# Calculated transverse speed of sound, longitudinal speed of sound, volume per atom and shear modulus for crystals that contain germanium

The table below lists the transverse speed of sound, longitudinal speed of sound, volume per atom and shear modulus of 15 crystals that contain germanium, all calculated with MACE-MPA-0 in MACE.

```json
[
  {"crystal": "Pd6SiGe2", "structure": "P-62m", "transverse speed of sound (km/s)": 2.253, "longitudinal speed of sound (km/s)": 4.8, "volume per atom (Å³)": 15.1, "shear modulus (GPa)": 50},
  {"crystal": "NiPt5SiGe2", "structure": "Pm", "transverse speed of sound (km/s)": 1.497, "longitudinal speed of sound (km/s)": 3.8, "volume per atom (Å³)": 14.9, "shear modulus (GPa)": 33},
  {"crystal": "PdPtIr2Si2Ge2", "structure": "Pm", "transverse speed of sound (km/s)": 2.389, "longitudinal speed of sound (km/s)": 4.7, "volume per atom (Å³)": 15.5, "shear modulus (GPa)": 68},
  {"crystal": "Ba3Al3SiGe2", "structure": "R32", "transverse speed of sound (km/s)": 2.599, "longitudinal speed of sound (km/s)": 4.3, "volume per atom (Å³)": 28.1, "shear modulus (GPa)": 30},
  {"crystal": "Si3GePb2C6", "structure": "P31m", "transverse speed of sound (km/s)": 3.524, "longitudinal speed of sound (km/s)": 6.7, "volume per atom (Å³)": 13.7, "shear modulus (GPa)": 81},
  {"crystal": "Pd6Si2Ge", "structure": "P-62m", "transverse speed of sound (km/s)": 2.115, "longitudinal speed of sound (km/s)": 4.8, "volume per atom (Å³)": 14.8, "shear modulus (GPa)": 43},
  {"crystal": "SiGe", "structure": "NiAs type", "transverse speed of sound (km/s)": 2.175, "longitudinal speed of sound (km/s)": 4.8, "volume per atom (Å³)": 18.4, "shear modulus (GPa)": 22},
  {"crystal": "Ge5Sn3C2", "structure": "Imm2", "transverse speed of sound (km/s)": 1.894, "longitudinal speed of sound (km/s)": 4.1, "volume per atom (Å³)": 21.3, "shear modulus (GPa)": 21},
  {"crystal": "NiPd3Pt2Ge3", "structure": "Pm", "transverse speed of sound (km/s)": 1.770, "longitudinal speed of sound (km/s)": 4.2, "volume per atom (Å³)": 15.0, "shear modulus (GPa)": 38},
  {"crystal": "Al2SiGeO7", "structure": "Cm", "transverse speed of sound (km/s)": 4.600, "longitudinal speed of sound (km/s)": 8.4, "volume per atom (Å³)": 10.8, "shear modulus (GPa)": 79},
  {"crystal": "Mn3Cd2Re3Ge4", "structure": "Cmmm", "transverse speed of sound (km/s)": 2.414, "longitudinal speed of sound (km/s)": 4.4, "volume per atom (Å³)": 17.7, "shear modulus (GPa)": 56},
  {"crystal": "Ge3Te2S", "structure": "I4/mmm", "transverse speed of sound (km/s)": 2.305, "longitudinal speed of sound (km/s)": 4.1, "volume per atom (Å³)": 24.8, "shear modulus (GPa)": 30},
  {"crystal": "Si3GeP4SeO", "structure": "P1", "transverse speed of sound (km/s)": 2.984, "longitudinal speed of sound (km/s)": 5.1, "volume per atom (Å³)": 20.3, "shear modulus (GPa)": 27},
  {"crystal": "In2SiGeO7", "structure": "Cm", "transverse speed of sound (km/s)": 3.171, "longitudinal speed of sound (km/s)": 6.2, "volume per atom (Å³)": 12.9, "shear modulus (GPa)": 52},
  {"crystal": "SiGe3C2S2O2", "structure": "P1", "transverse speed of sound (km/s)": 2.982, "longitudinal speed of sound (km/s)": 4.9, "volume per atom (Å³)": 17.3, "shear modulus (GPa)": 31}
]
```

- Looking down the column, Al2SiGeO7 has the highest transverse speed of sound in the table (4.600 km/s), while NiPt5SiGe2 has the lowest (1.497 km/s).
- As a general pattern, the longitudinal speed of sound tends to be higher where the transverse speed of sound is higher. Some crystals may not follow it.
- Exceptions do occur, such as Ba3Al3SiGe2 compared with Pd6SiGe2. With 2.599 km/s against 2.253 km/s, Ba3Al3SiGe2 has the higher transverse speed of sound, but its longitudinal speed of sound (4.3 km/s) is lower than that of Pd6SiGe2 (4.8 km/s).
- For a further exception, take Mn3Cd2Re3Ge4 and Pd6Si2Ge. You would expect Mn3Cd2Re3Ge4, with the higher transverse speed of sound of 2.414 km/s against 2.115 km/s, to follow the trend. Its longitudinal speed of sound, however, is lower: 4.4 km/s for Mn3Cd2Re3Ge4 compared with 4.8 km/s for Pd6Si2Ge.
- The 4 crystals that contain oxygen have a mean transverse speed of sound of 3.434 km/s. For the others, the mean is 2.267 km/s.